## Computed distance to the site's neighbours and change in volume per atom for aluminium-doped crystals

This entry collects 8 aluminium-doped crystals. For each one I list the distance to the site's neighbours and change in volume per atom, calculated in the unnamed plane-wave code at the r2SCAN+D3(BJ) level.

```
crystal,crystal structure,defect,mean distance to neighbours (Å),change in volume (%)
Sc5Ge3,P6_3/mcm,"Al-doped, cell of 32 atoms",2.99,0.7
Nb3Si,Pm-3n,"Al-doped, cell of 32 atoms",2.88,0.6
BaSi2,P4_332,"Al-doped, cell of 48 atoms",2.50,0.6
Ta2W2TeS7,P3m1,"Al-doped, cell of 48 atoms",2.65,0.6
LiTaO3,R3c,"Al-doped, cell of 40 atoms",1.94,0.4
KHgAs,P6_3/mmc,"Al-doped, cell of 24 atoms",2.45,-0.3
Sb2AsS2,C2/m,"Al-doped, cell of 30 atoms",2.51,-0.6
MgSnO2,Pm,"Al-doped, cell of 24 atoms",1.80,-2.1
```

The distance to the site's neighbours runs from 1.80 Å for Al-doped MgSnO2 up to 2.99 Å for Al-doped Sc5Ge3. Crystals with a larger change in volume per atom mostly have a larger distance to the site's neighbours as well, though not in every case. One exception is Al-doped LiTaO3: its change in volume per atom is larger than that of Al-doped Sb2AsS2 (0.4 % against -0.6 %), yet its distance to the site's neighbours is smaller (1.94 Å against 2.51 Å).